**Lattice parameter c and band gap of crystals of space group P2_1/m that contain nitrogen**

The table below lists 8 crystals of space group P2_1/m that contain nitrogen with their lattice parameter c and band gap. All values were calculated with r2SCAN in the unnamed code.

| crystal | c (Å) | band gap (eV) |
|---|---|---|
| Nb4CN | 10.84 | 0.000 |
| Si2CN4 | 7.26 | 2.410 |
| Zr2N2O | 8.71 | 1.377 |
| Sc2GaInN4 | 10.50 | 1.805 |
| Si2GeN4 | 7.76 | 4.279 |
| Ta4CN | 10.74 | 0.000 |
| Ge2SiN4 | 7.90 | 3.470 |
| Zr2HfN3 | 7.91 | 0.000 |

In most cases, the crystal with the larger band gap has the smaller lattice parameter c. Sc2GaInN4 and Zr2HfN3 go against this tendency. With a band gap of 1.805 eV, Sc2GaInN4 is above Zr2HfN3 (0.000 eV), while the lattice parameter c of Sc2GaInN4, 10.50 Å, is larger than that of Zr2HfN3, 7.91 Å. Splitting the table helps here: the 3 crystals that contain silicon have an average band gap of 3.386 eV, the other crystals one of 0.636 eV.